**A table of band gap, surface energy and electron affinity for films with (001) faces**

We begin with a table of 12 films with (001) faces and their band gap, surface energy and electron affinity. The values come from calculations with LDA, carried out in SIESTA.

| crystal | crystal structure | film | band gap (eV) | surface energy (J/m²) | electron affinity (eV) |
|---|---|---|---|---|---|
| SnO2(001) | Pbcn | 10.6 Å | 0.5 | 1.85 | 7.00 |
| TaNO(001) | P2_1/c | 7.6 Å | 1.7 | 2.21 | 5.36 |
| MgGeO3(001) | Pnma | 7.4 Å | 1.7 | 1.69 | 5.24 |
| TiO2(001) | Pbcn | 4.9 Å | 2.4 | 1.37 | 4.70 |
| SiO2(001) | rutile | 8.1 Å | 2.4 | 3.30 | 4.50 |
| ZrTiO4(001) | I4_1/a | 5.2 Å | 3.2 | 1.40 | 4.30 |
| PbS(001) | rock salt | 8.8 Å | 0.9 | 0.45 | 3.67 |
| Li2TiF6(001) | P4_2/mnm | 8.9 Å | 4.7 | 0.48 | 3.66 |
| ZnF2(001) | rutile | 7.8 Å | 3.9 | 1.20 | 3.56 |
| CaSO4(001) | Cmcm | 14.0 Å | 5.8 | 0.57 | 1.37 |
| MgO(001) | rock salt | 10.5 Å | 4.1 | 1.27 | 1.31 |
| SrF2(001) | Pnma | 3.7 Å | 7.5 | 0.74 | 0.94 |

There is a tendency in the table for the electron affinity to be smaller where the band gap is larger. An exception is TiO2(001). Its band gap (2.4 eV) is larger than that of PbS(001) (0.9 eV), while its electron affinity (4.70 eV) is larger than that of PbS(001) (3.67 eV). Of all the crystals listed, SrF2(001) has the largest band gap, at 7.5 eV. The smallest band gap belongs to SnO2(001), at 0.5 eV.